**Computed band gaps for a set of crystals that contain selenium**

Calculations with G0W0@PBEsol in VASP 6.6.1 gave the band gaps of 9 crystals that contain selenium, which the table reports. The crystal structures were relaxed beforehand with PBE+D3(BJ). The calculations do not determine the mean atomic mass, which the formula gives.

| crystal | mean atomic mass (u) | band gap (eV) |
|---|---|---|
| Ga3InSe2S2 (P3m1) | 68.26 | 1.78 |
| NbSeSBr2 (Cm) | 72.75 | 1.84 |
| Ga4TeSe3 (P3m1) | 80.43 | 1.14 |
| GaInSe2 (R3m) | 85.62 | 1.05 |
| Ga2TeSe (R3m) | 86.50 | 0.62 |
| Sb2TeSe2 (R-3m) | 105.81 | 0.32 |
| ScBiTeSe2 (R3m) | 107.90 | 1.86 |
| SbSeI (Pnma) | 109.21 | 1.92 |
| BiAsTeSe2 (R3m) | 113.89 | 0.64 |

The table shows no clear relation between the mean atomic mass and the band gap. Of all entries, SbSeI has the largest band gap (1.92 eV) and Sb2TeSe2 the smallest band gap (0.32 eV).